## The Debye temperature, longitudinal speed of sound and mean nearest-neighbour distance of crystals that contain indium

What follows is a table of 15 crystals that contain indium. The Debye temperature, longitudinal speed of sound and mean nearest-neighbour distance given for each were calculated in tblite 0.8.0 with GFN1-xTB.

| crystal | elastic Debye temperature (K) | longitudinal speed of sound (km/s) | mean nearest-neighbour distance (Å) |
|---|---|---|---|
| InB3N4 (P-43m) | 807 | 8.971 | 1.7201 |
| Al8GaInP10 (Pm) | 409 | 6.479 | 2.4108 |
| Al2InP3 (Imm2) | 373 | 5.963 | 2.4143 |
| AlGa3In2P6 (Pm) | 341 | 5.466 | 2.4305 |
| AlGaIn2P4 (P3m1) | 320 | 5.311 | 2.4723 |
| AlGaIn2P4 (Pmm2) | 318 | 5.324 | 2.4406 |
| AlGaIn3P5 (C222_1) | 311 | 5.226 | 2.4878 |
| Al2In3AsP4 (Cm) | 298 | 4.982 | 2.4398 |
| Al2In2AsP3 (Cmm2) | 282 | 4.992 | 2.4294 |
| Al2InAsP4 (P3m1) | 280 | 5.207 | 2.4160 |
| Ga4InAs4P (I-4) | 277 | 4.480 | 2.4643 |
| In6P5N (P31m) | 261 | 4.580 | 2.4535 |
| In5As2P3 (Imm2) | 226 | 4.212 | 2.5880 |
| In2AsP (Cm) | 214 | 4.077 | 2.5892 |
| In5As4P (I-4) | 190 | 3.760 | 2.6059 |

Of all the crystals in the table, In5As4P has the largest mean nearest-neighbour distance, 2.6059 Å, and InB3N4 the smallest, 1.7201 Å. The longitudinal speed of sound tends to run against the mean nearest-neighbour distance. Crystals whose mean nearest-neighbour distance is larger mostly show a lower longitudinal speed of sound, though not in every case.

Exceptions exist, and AlGaIn2P4 (P3m1) and Al2In3AsP4 provide one. Although AlGaIn2P4 (P3m1) has the larger mean nearest-neighbour distance of the two, 2.4723 Å against 2.4398 Å, its longitudinal speed of sound of 5.311 km/s is higher than that of Al2In3AsP4, 4.982 km/s. AlGaIn2P4 (Pmm2) and Al2In2AsP3 also do not follow the tendency. With 2.4406 Å, the mean nearest-neighbour distance of AlGaIn2P4 (Pmm2) is larger than the 2.4294 Å of Al2In2AsP3, while the longitudinal speed of sound of AlGaIn2P4 (Pmm2), 5.324 km/s, is higher than that of Al2In2AsP3, 4.992 km/s.